Table of formation energy and maximum zone-centre phonon frequency without LO shift for crystals of space group P4mm

For 9 crystals of space group P4mm I computed formation energy and maximum zone-centre phonon frequency without LO shift at the r2SCAN level in the unnamed code. The table gives the values.

```
crystal   formation energy (eV/atom)  max. phonon at Γ, no LO shift (cm⁻¹)
ReMoO6                        -1.896                                 946.9
CoAsO3                        -0.784                                 710.9
TaAlCu2                       -0.146                                 321.8
TiAlCu2                       -0.215                                 314.9
TaAlNiCu                      -0.274                                 312.5
TiTaAlRh                      -0.484                                 306.9
ScTaMnCo                      -0.092                                 292.7
PtRhRu2                       -0.005                                 220.9
TaCuW2                         0.156                                 208.8
```

Sorting by maximum zone-centre phonon frequency without LO shift shows a tendency: the crystals with a higher maximum zone-centre phonon frequency without LO shift mostly have a lower formation energy. This does not hold for TaAlCu2 and TiTaAlRh. Although TaAlCu2 has the higher maximum zone-centre phonon frequency without LO shift (321.8 cm⁻¹ against 306.9 cm⁻¹), its formation energy of -0.146 eV/atom is higher than that of TiTaAlRh, -0.484 eV/atom.